We calculated the defect formation energy, outward shift of the neighbours and maximum shift of a host atom of 9 point defects in crystals that contain rubidium with MACE-MPA-0, using MACE, and list them in the table.

| crystal | crystal structure | defect | defect formation energy (eV) | mean outward shift of neighbours (Å) | max. shift of a host atom (Å) |
|---|---|---|---|---|---|
| RbI | rock salt | I vacancy, cell of 31 atoms | 3.0 | 0.12 | 0.1 |
| CsRbGa2S4 | C2 | Rb-on-Cs antisite, cell of 32 atoms | 0.2 | −0.04 | 0.1 |
| CsRbH2 | R-3m | Rb-on-Cs antisite, cell of 28 atoms | 0.0 | −0.08 | 0.1 |
| Cs2RbI3 | I4/mmm | Cs vacancy, cell of 29 atoms | 2.3 | 0.12 | 0.2 |
| RbNbO3 | Amm2 | Nb vacancy, cell of 29 atoms | 12.0 | −0.19 | 1.8 |
| Rb3AuO2 | R-3c | O vacancy, cell of 23 atoms | 3.3 | −1.36 | 1.4 |
| Rb2PtBr6 | Fm-3m | Br vacancy, cell of 35 atoms | 1.4 | −0.01 | 0.2 |
| Rb2Sn2O3 | R-3m | Sn vacancy, cell of 27 atoms | 2.3 | 0.51 | 1.0 |
| RbLi6BiO6 | R-3m | Li vacancy, cell of 27 atoms | 3.6 | 0.14 | 0.2 |

The outward shift of the neighbours does not follow the maximum shift of a host atom in any clear way here. Among these crystals, the O vacancy in Rb3AuO2 has the smallest outward shift of the neighbours, −1.36 Å, and the Sn vacancy in Rb2Sn2O3 the largest, 0.51 Å.

Here the defects carry no charge, and the energies refer to exchanging atoms with the pure elements.